### Lead-doped crystals: maximum gap near the Fermi level and substitution energy

Below are 7 lead-doped crystals. For each one the table gives the maximum gap near the Fermi level and substitution energy, as calculated with PBEsol in SIESTA 5.4.2.

```
crystal   crystal structure                             defect  max. gap near the Fermi level (eV)  substitution energy (eV)
Li5NbO5                C2/m         Pb-doped, cell of 33 atoms                               2.965                       4.6
LiNb3O8                Cmcm         Pb-doped, cell of 48 atoms                               2.405                       2.1
GaAlN2                 P3m1         Pb-doped, cell of 32 atoms                               1.613                       6.6
GaSe                      –  Pb-doped, sheet, cell of 36 atoms                               1.075                       1.7
BiSbTe3                   –  Pb-doped, sheet, cell of 20 atoms                               0.826                       0.3
Hg6Si2O7               C2/m         Pb-doped, cell of 30 atoms                               0.394                      -0.4
CuInS2                I-42d         Pb-doped, cell of 32 atoms                               0.347                       1.6
```

There is a general tendency for the maximum gap near the Fermi level to be larger in crystals whose substitution energy is higher. Exceptions exist. For Pb-doped GaAlN2, the substitution energy is 6.6 eV and the maximum gap near the Fermi level 1.613 eV, for Pb-doped Li5NbO5 they are 4.6 eV and 2.965 eV, so the substitution energy of Pb-doped GaAlN2 is higher while its maximum gap near the Fermi level is smaller. For substitution energy, the extremes are Pb-doped GaAlN2 (6.6 eV), with the highest value, and Pb-doped Hg6Si2O7 (-0.4 eV), with the lowest value. For the defects, charge is zero, and energies are for exchanging atoms with the pure elements.